I ran PBE calculations in SIESTA 5.4.2 for 12 crystals that contain lithium, and the table below gives the maximum zone-centre phonon frequency without LO shift, minimum optical phonon frequency and volume per atom that came out of them.

```json
[
  {"crystal": "Li2AlGaO4", "structure": "C2/m", "max. phonon at Γ, no LO shift (cm⁻¹)": 632.1, "min. optical phonon at Γ (cm⁻¹)": 224.41, "volume per atom (Å³)": 8.871},
  {"crystal": "LiWO3", "structure": "R-3c", "max. phonon at Γ, no LO shift (cm⁻¹)": 810.6, "min. optical phonon at Γ (cm⁻¹)": -63.82, "volume per atom (Å³)": 10.758},
  {"crystal": "LiTaO3", "structure": "R3c", "max. phonon at Γ, no LO shift (cm⁻¹)": 886.4, "min. optical phonon at Γ (cm⁻¹)": 138.54, "volume per atom (Å³)": 10.815},
  {"crystal": "LiNi6P4", "structure": "P-6m2", "max. phonon at Γ, no LO shift (cm⁻¹)": 420.7, "min. optical phonon at Γ (cm⁻¹)": 121.52, "volume per atom (Å³)": 11.963},
  {"crystal": "Li6CS", "structure": "P-6m2", "max. phonon at Γ, no LO shift (cm⁻¹)": 531.4, "min. optical phonon at Γ (cm⁻¹)": 88.79, "volume per atom (Å³)": 12.651},
  {"crystal": "LiRuN", "structure": "P6_3mc", "max. phonon at Γ, no LO shift (cm⁻¹)": 637.6, "min. optical phonon at Γ (cm⁻¹)": 49.39, "volume per atom (Å³)": 12.828},
  {"crystal": "LiAgSi2B2", "structure": "P-3m1", "max. phonon at Γ, no LO shift (cm⁻¹)": 796.6, "min. optical phonon at Γ (cm⁻¹)": -62.73, "volume per atom (Å³)": 13.831},
  {"crystal": "Li6AsP", "structure": "P4/mmm", "max. phonon at Γ, no LO shift (cm⁻¹)": 456.8, "min. optical phonon at Γ (cm⁻¹)": 61.60, "volume per atom (Å³)": 15.098},
  {"crystal": "Li2CdGe", "structure": "Heusler", "max. phonon at Γ, no LO shift (cm⁻¹)": 365.3, "min. optical phonon at Γ (cm⁻¹)": 108.34, "volume per atom (Å³)": 16.551},
  {"crystal": "LiMgAuSn", "structure": "F-43m", "max. phonon at Γ, no LO shift (cm⁻¹)": 334.6, "min. optical phonon at Γ (cm⁻¹)": 106.74, "volume per atom (Å³)": 18.936},
  {"crystal": "Li2LuMg", "structure": "Heusler", "max. phonon at Γ, no LO shift (cm⁻¹)": 373.0, "min. optical phonon at Γ (cm⁻¹)": 177.22, "volume per atom (Å³)": 21.681},
  {"crystal": "Na6LiAuS4", "structure": "C2/m", "max. phonon at Γ, no LO shift (cm⁻¹)": 490.1, "min. optical phonon at Γ (cm⁻¹)": -41.11, "volume per atom (Å³)": 23.557}
]
```

The volume per atom tends to move opposite to the maximum zone-centre phonon frequency without LO shift, in the sense that crystals whose maximum zone-centre phonon frequency without LO shift is higher mostly have a smaller volume per atom. Not every pair fits, though. LiAgSi2B2 has a maximum zone-centre phonon frequency without LO shift of 796.6 cm⁻¹ and LiNi6P4 one of 420.7 cm⁻¹, so LiAgSi2B2 is the one with the higher maximum zone-centre phonon frequency without LO shift, and still its volume per atom of 13.831 Å³ is larger than the 11.963 Å³ of LiNi6P4. The largest volume per atom belongs to Na6LiAuS4 and the smallest volume per atom belongs to Li2AlGaO4, with values of 23.557 Å³ and 8.871 Å³. Among the crystals that contain oxygen, of which there are 3, the mean volume per atom comes to 10.148 Å³. The other crystals have a mean of 16.344 Å³. The phonon frequencies below follow the usual convention, so a negative value stands for an imaginary frequency. Any such value tells us the structure is not stable as it stands.